This entry holds the density and volume per atom of 11 crystals that contain mercury, as calculated with PET-OMat-S in UPET 0.3.1. The mean atomic mass needs no calculation, since it follows from the formula of each crystal.

```
crystal      structure  density (g/cm³)  volume per atom (Å³)  mean atomic mass (u)
Mg2HgSe2S        I-4m2            4.538                 26.79                 73.20
KHgBr3            R-3c            4.670                 34.09                 95.88
Cd2HgSeS2         Imm2            5.695                 27.63                 94.75
MgHgGePbAs4        I-4            5.881                 28.39                100.55
CdHgTeS           Pmm2            6.251                 31.39                118.16
ZnHgTeS           P3m1            6.267                 28.19                106.41
NaLiHg2Te2       P-3m1            6.756                 28.11                114.38
LiHg           WC type            8.350                 20.63                103.77
LiGdHg2        Heusler           10.159                 23.10                141.34
MnHg3           P4/mmm           12.686                 21.49                164.18
HgPt10Si2Pb       Pmmm           17.215                 16.64                172.48
```

KHgBr3 has the largest volume per atom here, at 34.09 Å³, and HgPt10Si2Pb the smallest, at 16.64 Å³. Crystals with a higher density tend to have a smaller volume per atom, though not in every case. The tendency does not hold for CdHgTeS and Mg2HgSe2S. Although CdHgTeS has the higher density, 6.251 g/cm³ compared with 4.538 g/cm³, its volume per atom of 31.39 Å³ is larger than the 26.79 Å³ of Mg2HgSe2S. The higher density of CdHgTeS compared with Mg2HgSe2S is explained by atomic mass alone. Its atoms weigh 118.16 u on average, against 73.20 u for Mg2HgSe2S, and this outweighs its larger volume per atom, because density is mean atomic mass over volume per atom. For the 3 entries that contain tellurium, the mean volume per atom is 29.23 Å³. The remaining entries give 24.84 Å³.